Values of density and volume per atom in a set of crystals of space group C2/m

We calculated the density and volume per atom of 10 crystals of space group C2/m with SevenNet-0, using SevenNet 0.13.0, and list them in the following table. The mean atomic mass is taken from the formulas. It is not an output of the calculations.

| crystal | density (g/cm³) | mean atomic mass (u) | volume per atom (Å³) |
|---|---|---|---|
| Ni3Se4 | 6.92 | 70.28 | 16.868 |
| SiPb3O8 | 8.40 | 64.81 | 12.806 |
| Cd2Pb3Se5 | 7.49 | 124.13 | 27.510 |
| Zr2CoSi2 | 6.13 | 59.51 | 16.109 |
| Ti2Ta2NbC5 | 9.32 | 61.06 | 10.874 |
| HfTa5C6 | 13.97 | 96.28 | 11.441 |
| Sr2HfRuO6 | 6.91 | 55.08 | 13.235 |
| YSc6InN8 | 5.01 | 36.59 | 12.120 |
| Zr2SiGeO8 | 5.17 | 34.26 | 11.013 |
| Cd2Pb3Te2Se3 | 7.50 | 133.85 | 29.635 |

The highest density in the table belongs to HfTa5C6 (13.97 g/cm³), the lowest density to YSc6InN8 (5.01 g/cm³). A higher density mostly goes with a higher mean atomic mass, though not in every case. The trend does not hold for Ti2Ta2NbC5 and Cd2Pb3Se5, among others: Ti2Ta2NbC5 has the higher density of the two (9.32 g/cm³ against 7.49 g/cm³) but a lower mean atomic mass (61.06 u against 124.13 u). The atoms in Cd2Pb3Se5 take up more room than those in Ti2Ta2NbC5, at 27.510 Å³ per atom against 10.874 Å³. That is why Cd2Pb3Se5 is the less dense crystal despite its heavier atoms.